What follows is a table of band gap and lattice parameter b for 8 crystals of space group Immm that contain palladium, computed with the unnamed code at the r2SCAN level.

```
crystal   band gap (eV)  b (Å)
Li2PdO2             1.6  3.742
VPd2                0.0  3.771
PdRh2               0.0  3.815
AuPd2               0.0  3.980
Ba2PdO3             0.3  4.102
Li2PdS2             0.9  4.631
PdW2B2              0.0  4.778
Li2PdSe2            0.6  4.878
```

In the series Li2PdO2 1.6 eV, Li2PdS2 0.9 eV, Li2PdSe2 0.6 eV, where only one element changes as it moves down its group, the band gap falls at every step. No clear trend connects the lattice parameter b with the band gap here.

The 3 crystals that contain lithium have a mean band gap of 1.0 eV, compared with 0.1 eV for the rest. The lattice parameter b hardly separates Li2PdO2 (3.742 Å) from VPd2 (3.771 Å), while the band gap does: 1.6 eV against 0.0 eV.